# Computed Poisson's ratio and elastic constant C11 of crystals that contain copper

We calculated the Poisson's ratio and elastic constant C11 of 12 crystals that contain copper with MACE-MPA-0 in MACE. The table reports the results.

| crystal | structure | Poisson's ratio | C11 (GPa) |
|---|---|---|---|
| Al4CuIr | P4/mmm | 0.3001 | 220 |
| Al2NiCu | P4/mmm | 0.3453 | 182 |
| Ni2CuTeO6 | R3 | 0.4036 | 257 |
| FeNi4CuS8 | F-43m | 0.3096 | 179 |
| AlCoCuIr | F-43m | 0.3420 | 234 |
| Co2Cu | CdI2 type | 0.2875 | 324 |
| LiCuOs2O6 | R32 | 0.3460 | 334 |
| AlNiCuRu | P4mm | 0.3382 | 235 |
| NiCu2Pt | I4/mmm | 0.3432 | 209 |
| HfTiAlCuO6 | R3 | 0.3318 | 306 |
| NiCu3Ir2 | P-3m1 | 0.3216 | 363 |
| Al3NiCu2 | P-3m1 | 0.3650 | 232 |

The Poisson's ratio is highest for Ni2CuTeO6 (0.4036). It is lowest for Co2Cu (0.2875). Within this set, knowing the Poisson's ratio of a crystal says little about its elastic constant C11.

Averaged over the 3 crystals that contain oxygen, the Poisson's ratio is 0.3605. For the remaining crystals the mean is 0.3281. LiCuOs2O6 and NiCu2Pt match closely in Poisson's ratio, at 0.3460 and 0.3432 respectively. Their elastic constants C11, 334 GPa and 209 GPa, do not.